**Point defects in crystals that contain germanium: change in volume per atom and distance to the site's neighbours**

Calculations with PET-MAD-S 1.6 in UPET 0.3.1 gave change in volume per atom and distance to the site's neighbours for 10 point defects in crystals that contain germanium. The results are listed below.

```
crystal    crystal structure                                              defect  change in volume (%)  mean distance to neighbours (Å)
SrGe2              CdI2 type                          Ba-doped, cell of 27 atoms                 1.208                           3.1948
SiGeSn2                P-4m2                                              25% Sb                 3.268                           2.8304
Si3Ge5Sn2                R3m                          Bi-doped, cell of 30 atoms                 3.228                           2.7535
Ti2Si3Ge                C222                                            16.7% Ga                 2.103                           2.7092
Si3Ge5                  P3m1                                            3.33% Sb                 1.107                           2.6084
ThNi2Ge2              I4/mmm  5.56% Sb, +0.75% biaxial strain in the (001) plane                 0.727                           2.5698
Si15Ge                    Cm                          Al-doped, cell of 48 atoms                 0.703                           2.4553
Si9Ge                    R3m                                            2.78% As                 0.156                           2.4361
Ge                  P6_3/mmc                          Ga-doped, cell of 32 atoms                -0.199                           2.4242
SnGeSiC                 P3m1                                             11.1% N                 0.155                           1.8143
```

Ba-doped SrGe2 has the largest distance to the site's neighbours in the table, 3.1948 Å. The smallest distance to the site's neighbours belongs to SnGeSiC with 11.1% N, with 1.8143 Å. Sorted by distance to the site's neighbours, the crystals show a mostly rising change in volume per atom. A crystal with a larger distance to the site's neighbours usually has a larger change in volume per atom. Ba-doped SrGe2 does not follow this. Its distance to the site's neighbours is larger than that of Bi-doped Si3Ge5Sn2, 3.1948 Å against 2.7535 Å. Yet its change in volume per atom is smaller: 1.208 % against 3.228 %.